**Calculated formation energy and lattice parameter c for crystals of space group P4/m that contain sulfur**

The table below lists formation energy and lattice parameter c for 6 crystals of space group P4/m that contain sulfur, calculated with PBEsol in VASP 6.6.1.

```json
[
  {"crystal": "Ga4InAg3S8", "formation energy (eV/atom)": -0.457, "c (Å)": 5.9904},
  {"crystal": "Ga4In3AgS8", "formation energy (eV/atom)": -0.538, "c (Å)": 5.9204},
  {"crystal": "Li2TaNbS6", "formation energy (eV/atom)": -0.911, "c (Å)": 4.7764},
  {"crystal": "ReWS6", "formation energy (eV/atom)": -0.216, "c (Å)": 4.5754},
  {"crystal": "ReMoS6", "formation energy (eV/atom)": -0.249, "c (Å)": 4.5653},
  {"crystal": "CrReS6", "formation energy (eV/atom)": -0.197, "c (Å)": 4.4745}
]
```

Crystals with a higher formation energy tend to have a smaller lattice parameter c, though not in every case. The tendency does not hold for Ga4InAg3S8 and Li2TaNbS6. Although Ga4InAg3S8 has the higher formation energy, −0.457 eV/atom compared with −0.911 eV/atom, its lattice parameter c of 5.9904 Å is larger than the 4.7764 Å of Li2TaNbS6. The highest formation energy in the table belongs to CrReS6 (−0.197 eV/atom), the lowest to Li2TaNbS6 (−0.911 eV/atom).